Results for point defects in crystals that contain silicon: maximum atomic spin moment and maximum gap near the Fermi level

The following table holds 7 point defects in crystals that contain silicon together with their maximum atomic spin moment and maximum gap near the Fermi level, all calculated by me with PW91 in VASP. I took the crystal structures from earlier relaxations with PBE.

```
crystal    crystal structure                                      defect  max. spin moment of an atom (μB)  max. gap near the Fermi level (eV)
Si3N4                 P6_3/m                                     6.25% C                               0.3                                3.11
Mg2SiSnN4                I-4                   C-doped, cell of 40 atoms                               0.3                                1.14
Al4SiO8                 C2/m                                     6.25% N                               0.5                                3.79
ZrHfSi2O8                I-4  Si vacancy (site 1 of 2), cell of 23 atoms                               0.6                                3.81
LiSiNO                Pca2_1                 N vacancy, cell of 31 atoms                               0.2                                2.16
Si3Ge3N8                 P-6  N vacancy (next to 3 Ge), cell of 27 atoms                               0.1                                1.58
SiO2                  P6_322                   N-doped, cell of 36 atoms                               0.5                                4.45
```

In most cases, the crystal with the larger maximum gap near the Fermi level also has the larger maximum atomic spin moment. One counterexample is the N vacancy in LiSiNO compared with C-doped Mg2SiSnN4. Its maximum gap near the Fermi level is larger (2.16 eV versus 1.14 eV), while its maximum atomic spin moment is smaller (0.2 μB versus 0.3 μB). I average the maximum gap near the Fermi level separately: 2.00 eV for the 4 crystals that contain nitrogen, and 4.02 eV for the rest. The maximum gap near the Fermi level ranges from 1.14 eV for C-doped Mg2SiSnN4 up to 4.45 eV for N-doped SiO2.